The table below lists the volume per atom, effective hole mass and effective electron mass of 6 crystals that contain tin, calculated with PBEsol in GPAW.

| crystal | structure | volume per atom (Å³) | hole mass (mₑ) | electron mass (mₑ) |
|---|---|---|---|---|
| Si2GeSnO8 | Imm2 | 9.37 | 1.3 | 0.3 |
| ScAlSnPbO6 | R3 | 11.94 | 1.8 | 1.1 |
| Ca2TiSnO6 | P4/mmm | 12.19 | 1.1 | 0.6 |
| HfCd2SnO6 | P4/m | 12.48 | 1.7 | 0.2 |
| ZrTiSn2O6 | P4/mmm | 12.99 | 0.3 | 0.2 |
| Cs2SnI3Cl3 | R3m | 38.37 | 0.6 | 0.3 |

Crystals with a larger volume per atom mostly have a smaller effective hole mass. Compare ScAlSnPbO6 and Si2GeSnO8: the volume per atom is larger for ScAlSnPbO6 (11.94 Å³, against 9.37 Å³), but the effective hole mass is larger (1.8 mₑ, against 1.3 mₑ).